Here we list transverse speed of sound and elastic constant C12 for 12 crystals that contain mercury. The calculations used WC and were run in SIESTA. The mean atomic mass is given by the formula of each crystal. It is not a result of the calculations.

| crystal | structure | mean atomic mass (u) | transverse speed of sound (km/s) | C12 (GPa) |
|---|---|---|---|---|
| Na4HgSb2 | R-3m | 76.6 | 1.512 | 10 |
| Na4HgAs2 | R-3m | 63.2 | 1.731 | 10 |
| In2HgTe4 | I-42m | 134.4 | 1.541 | 28 |
| Hg3TeS2 | I-4m2 | 132.2 | 1.355 | 40 |
| Hg2TeSe | R3m | 151.9 | 1.312 | 41 |
| Li2HgSiSe4 | I-42m | 69.8 | 1.553 | 42 |
| MgHgSe2 | P3m1 | 95.7 | 1.466 | 44 |
| MgHgSn2As4 | I-4 | 95.3 | 1.924 | 44 |
| Cu2HgSiTe4 | I-42m | 108.3 | 1.767 | 46 |
| HgSe | zinc blende | 139.8 | 1.174 | 51 |
| CdHgSeS | P3m1 | 106.0 | 1.384 | 54 |
| Cu2HgSiSe4 | I-42m | 84.0 | 1.833 | 70 |

For the 6 crystals that contain selenium, the elastic constant C12 averages 50 GPa. For the remaining crystals it averages 30 GPa. The elastic constant C12 does not follow the mean atomic mass in any clear way in these data.